Crystals that contain molybdenum: formation energy, mean nearest-neighbour distance and density

The table holds calculated formation energy, mean nearest-neighbour distance and density of 9 crystals that contain molybdenum. Method: PET-OMat-S. Program: UPET.

```
crystal     structure  formation energy (eV/atom)  mean nearest-neighbour distance (Å)  density (g/cm³)
Ti2MoSi6         C222                      -0.531                               2.5441            4.786
HfMo2N3      P6_3/mmc                      -0.745                               2.2073           10.690
Zr2NbMoC4         R3m                      -0.585                               2.2667            7.320
TiMo4            I4/m                      -0.125                               2.7273            9.099
CrAlMo           I4mm                      -0.114                               2.5690            6.849
NbNi6Mo        P2_1/m                      -0.198                               2.5041            9.298
Hf2Mo2CN3       P-6m2                      -0.800                               2.2365           11.131
RuMo        CsCl type                       0.341                               2.6940           10.868
Ta2Mo2AsP3         Cm                      -0.650                               2.5105            9.529
```

The mean nearest-neighbour distance is largest for TiMo4 (2.7273 Å) and smallest for HfMo2N3 (2.2073 Å). Where the mean nearest-neighbour distance is larger, the formation energy is mostly higher too. Compare Ti2MoSi6 and NbNi6Mo. For Ti2MoSi6, the mean nearest-neighbour distance is 2.5441 Å, for NbNi6Mo it is 2.5041 Å. So the mean nearest-neighbour distance of Ti2MoSi6 is larger. But the formation energy of Ti2MoSi6, -0.531 eV/atom, is lower than that of NbNi6Mo, -0.198 eV/atom.